# Minimum direct gap and ionisation energy of films with (001) faces

Calculated data: minimum direct gap and ionisation energy of 10 films with (001) faces. Method: PBE. Program: VASP 6.6.1.

| crystal | crystal structure | film | minimum direct gap (eV) | ionisation energy (eV) |
|---|---|---|---|---|
| KSbS2(001) | C2/c | 8.9 Å | 1.5 | 4.67 |
| Si(001) | diamond | 12.2 Å, H-capped | 1.1 | 4.99 |
| GeSn(001) | Pmma | 6.3 Å, H-capped | 0.6 | 4.96 |
| CO2(001) | P4_12_12 | 9.9 Å | 5.7 | 9.20 |
| Sc2AlN3(001) | C2/m | 17.7 Å | 0.9 | 3.57 |
| Na2InCuP2(001) | – | 7 Å, Na at the surface | 0.2 | 2.27 |
| GeO2(001) | – | 7 Å, Ge at the surface | 0.5 | 7.07 |
| HfO2(001) | – | 13 Å, O at the surface | 3.7 | 5.89 |
| TiO2(001) | C2/m | 19.0 Å | 2.7 | 6.91 |
| MgWO4(001) | P2/c | 10.0 Å | 3.7 | 7.71 |

CO2(001) has the highest ionisation energy in the table, 9.20 eV. Na2InCuP2(001) has the lowest ionisation energy, 2.27 eV. Minimum direct gap and ionisation energy tend to rise together. Where the minimum direct gap is larger, the ionisation energy is mostly higher.

Compare KSbS2(001) with GeO2(001). KSbS2(001) has the larger minimum direct gap (1.5 eV against 0.5 eV), but its ionisation energy is lower (4.67 eV against 7.07 eV). The 5 crystals that contain oxygen have a mean ionisation energy of 7.36 eV. The others have a mean ionisation energy of 4.09 eV.